**Calculated density, shear modulus, minimum optical phonon frequency and bulk modulus of crystals of space group C2/m**

In this example, 9 crystals of space group C2/m are compared. Their density, shear modulus, minimum optical phonon frequency and bulk modulus were calculated with PET-OMat-S, using UPET 0.3.1.

<table>
<tr><th>crystal</th><th>density (g/cm³)</th><th>shear modulus (GPa)</th><th>min. optical phonon at Γ (cm⁻¹)</th><th>bulk modulus (GPa)</th></tr>
<tr><td>Pt4SiGe</td><td>14.856</td><td>54.8</td><td>49</td><td>187</td></tr>
<tr><td>Zr2ZnAl2Ni</td><td>5.876</td><td>54.9</td><td>92</td><td>113</td></tr>
<tr><td>Al2CoRh</td><td>6.708</td><td>62.9</td><td>139</td><td>152</td></tr>
<tr><td>La2Sc2InN5</td><td>6.254</td><td>70.3</td><td>-142</td><td>130</td></tr>
<tr><td>TiNi4Mo</td><td>8.532</td><td>76.2</td><td>133</td><td>196</td></tr>
<tr><td>Co6Ru</td><td>9.546</td><td>93.2</td><td>136</td><td>155</td></tr>
<tr><td>Sc4Al3InN8</td><td>4.778</td><td>132.9</td><td>101</td><td>199</td></tr>
<tr><td>Sc4Al3N7</td><td>4.132</td><td>150.2</td><td>119</td><td>206</td></tr>
<tr><td>ZrTi2MoC4</td><td>6.323</td><td>172.1</td><td>143</td><td>257</td></tr>
</table>

The highest bulk modulus in the table is found for ZrTi2MoC4 (257 GPa), and the lowest bulk modulus for Zr2ZnAl2Ni (113 GPa). As a rule, crystals with a higher bulk modulus are seen to have a higher shear modulus as well, although there are exceptions. The trend does not hold everywhere. Compared with La2Sc2InN5, Pt4SiGe has a higher bulk modulus (187 GPa against 130 GPa), but its shear modulus is lower (54.8 GPa against 70.3 GPa). Clearly different values of shear modulus are obtained for TiNi4Mo (76.2 GPa) and Sc4Al3InN8 (132.9 GPa), even though their bulk modulus is nearly the same (196 GPa and 199 GPa). Imaginary phonon frequencies are reported in the table as negative values. It follows from such a value that the structure is unstable in its present form.